Using HSE06 in the unnamed plane-wave code, we calculated the density, lattice parameter b, volume per atom and lattice parameter c of 10 crystals of space group Immm that contain silicon, which the table below summarizes.

| crystal | density (g/cm³) | b (Å) | volume per atom (Å³) | c (Å) |
|---|---|---|---|---|
| Lu2AlSi2 | 7.529 | 5.595 | 19.10 | 8.47 |
| Sc2AlSi2 | 3.297 | 5.474 | 17.43 | 8.07 |
| Zr2AlSi2 | 5.170 | 5.607 | 17.06 | 7.88 |
| Hf2AlSi2 | 8.765 | 5.598 | 16.68 | 7.76 |
| Nb2PtSi2 | 9.588 | 5.214 | 15.14 | 7.73 |
| Nb2NiSi2 | 7.127 | 5.029 | 14.01 | 7.71 |
| Nb2CuSi2 | 7.019 | 5.156 | 14.46 | 7.58 |
| SiGe2SnO8 | 6.060 | 6.234 | 9.59 | 6.37 |
| Ir3SiO8 | 10.320 | 6.234 | 9.82 | 6.28 |
| WSi3O8 | 6.346 | 5.934 | 8.64 | 6.14 |

The largest lattice parameter c in the set belongs to Lu2AlSi2, at 8.47 Å, while WSi3O8 has the smallest lattice parameter c, at 6.14 Å. Where the lattice parameter c is larger, the volume per atom is usually larger too.

Nb2NiSi2 departs from this trend. Its lattice parameter c is larger than that of Nb2CuSi2 (7.71 Å against 7.58 Å), yet its volume per atom is smaller (14.01 Å³ against 14.46 Å³). Averaged over the 3 crystals that contain oxygen, the lattice parameter c is 6.26 Å, against 7.89 Å for the other crystals.